Density of states near the Fermi level and Fermi velocity for crystals that contain silver

This table gives the density of states near the Fermi level and Fermi velocity of 10 crystals that contain silver. The values come from r2SCAN calculations run in the unnamed plane-wave code. Atomic positions and cells were relaxed beforehand with PBEsol. The mean atomic mass follows directly from the formula of each crystal.

```
crystal	structure	DOS within 0.2 eV of the Fermi level (states/eV per atom)	mean Fermi velocity (×10⁵ m/s)	mean atomic mass (u)
NiAg	I4_1/amd	1.0	2.7	83.3
PrScZnAg	P4mm	1.1	2.7	89.8
AgW2	CdI2 type	0.7	4.5	158.5
NiCu2Ag	Cm	0.5	5.4	73.4
CoCuAg2	P4/mmm	0.4	5.6	84.6
CoAg	WC type	0.5	5.7	83.4
AgMo	R-3m	0.7	6.3	101.9
SrIn2Ag	P4/mmm	0.3	7.6	106.3
AlCuAg2	P3m1	0.3	9.1	76.6
In2NiAg	Heusler	0.3	11.0	99.1
```

A higher Fermi velocity tends to go with a lower density of states near the Fermi level. The rule does not hold for every pair. AgMo and NiCu2Ag go against this tendency. AgMo has the higher Fermi velocity of the two (6.3 ×10⁵ m/s against 5.4 ×10⁵ m/s). Yet its density of states near the Fermi level is higher (0.7 states/eV per atom against 0.5 states/eV per atom).